# Calculated minimum optical phonon frequency, mean nearest-neighbour distance and density for crystals of space group Pa-3

The following table gives the minimum optical phonon frequency, mean nearest-neighbour distance and density of 11 crystals of space group Pa-3. The values are results of MACE-MPA-0 calculations carried out in MACE. The column of mean atomic mass derives from the formula alone, not from the calculations.

```
crystal,min. optical phonon at Γ (cm⁻¹),mean nearest-neighbour distance (Å),density (g/cm³),mean atomic mass (u)
FeSe2,123,2.3858,7.432,71
FeTe2,83,2.5766,8.473,104
NiAs2,94,2.3930,7.219,70
HgO2,38,1.7795,8.658,78
MgO2,180,1.7170,3.157,19
FeS2,189,2.2071,5.011,40
GaSb2,24,2.8279,6.621,104
PdTe2,42,2.7708,7.984,121
HgSe2,11,2.5416,7.365,120
PdAs2,85,2.4800,7.561,85
PdSb2,55,2.7205,8.200,117
```

On the whole, the mean atomic mass is lower where the minimum optical phonon frequency is higher. FeTe2 and HgO2 do not fit the pattern. With 83 cm⁻¹, FeTe2 has a higher minimum optical phonon frequency than HgO2 with 38 cm⁻¹, yet the mean atomic mass of FeTe2 (104 u) is higher than that of HgO2 (78 u).